Using MACE-MPA-0+D3(BJ) in MACE 0.3.16, we obtained the volume per atom and density of 9 crystals that contain gallium. The table shows them. The column for mean atomic mass is derived from the formula rather than calculated.

| crystal | mean atomic mass (u) | volume per atom (Å³) | density (g/cm³) |
|---|---|---|---|
| Ga2PN (Pmn2_1) | 46.1 | 15.319 | 4.998 |
| ScGaN2 (R-3m) | 35.7 | 10.266 | 5.770 |
| Al2Ga2AsP3 (Pm) | 45.2 | 20.832 | 3.599 |
| Al2GaIn9Te3Se9 (P31m) | 93.8 | 30.337 | 5.133 |
| GaAl3N4 (P-4m2) | 25.8 | 10.694 | 4.012 |
| Ga3InTeSe3 (P3m1) | 86.1 | 27.020 | 5.289 |
| GaInO3 (Cmc2_1) | 46.5 | 12.774 | 6.045 |
| GaIn5As2P4 (P1) | 76.5 | 25.703 | 4.940 |
| GaAlSb2 (Pmn2_1) | 85.1 | 28.801 | 4.904 |

Mean atomic mass and volume per atom mostly rise together. A higher mean atomic mass usually comes with a larger volume per atom. Compare GaInO3 with Al2Ga2AsP3. The mean atomic mass of GaInO3 is higher, at 46.5 u against 45.2 u. But its volume per atom is smaller, at 12.774 Å³ against 20.832 Å³.

Al2GaIn9Te3Se9 has the largest volume per atom, 30.337 Å³. ScGaN2 has the smallest volume per atom, 10.266 Å³. The 3 crystals that contain nitrogen have a mean volume per atom of 12.093 Å³. The others have a mean of 24.244 Å³.